Crystals that contain germanium compared by density of states near the Fermi level, volume per atom and density

The table below lists the density of states near the Fermi level, volume per atom and density of 9 crystals that contain germanium, all calculated with PBE in VASP.

<table>
<tr><th>crystal</th><th>structure</th><th>DOS within 0.2 eV of the Fermi level (states/eV per atom)</th><th>volume per atom (Å³)</th><th>density (g/cm³)</th></tr>
<tr><td>Si4Ge5Pb</td><td>R3m</td><td>0.12</td><td>23.945</td><td>4.734</td></tr>
<tr><td>Cu2GeSe3</td><td>Imm2</td><td>0.17</td><td>22.410</td><td>5.392</td></tr>
<tr><td>VMo2Si5Ge</td><td>I4mm</td><td>0.28</td><td>13.658</td><td>6.159</td></tr>
<tr><td>Ge3Pb</td><td>P6_3mc</td><td>0.18</td><td>28.444</td><td>6.204</td></tr>
<tr><td>ZrTiGe2</td><td>Amm2</td><td>0.45</td><td>17.885</td><td>6.600</td></tr>
<tr><td>TiNbGe2</td><td>Cmmm</td><td>0.56</td><td>16.663</td><td>7.126</td></tr>
<tr><td>PdGe</td><td>Pmma</td><td>0.36</td><td>18.219</td><td>8.159</td></tr>
<tr><td>Ta2GeC</td><td>P-4m2</td><td>0.64</td><td>18.989</td><td>9.762</td></tr>
<tr><td>Pt6SiGeSn</td><td>P-6</td><td>0.19</td><td>16.248</td><td>15.783</td></tr>
</table>

The highest density in the table belongs to Pt6SiGeSn, at 15.783 g/cm³, and the lowest to Si4Ge5Pb, at 4.734 g/cm³. As a general trend, a crystal with a higher density tends to have a higher density of states near the Fermi level too. One case running against this is Pt6SiGeSn, whose density (15.783 g/cm³) exceeds that of ZrTiGe2 (6.600 g/cm³) while its density of states near the Fermi level (0.19 states/eV per atom) is lower than that of ZrTiGe2 (0.45 states/eV per atom).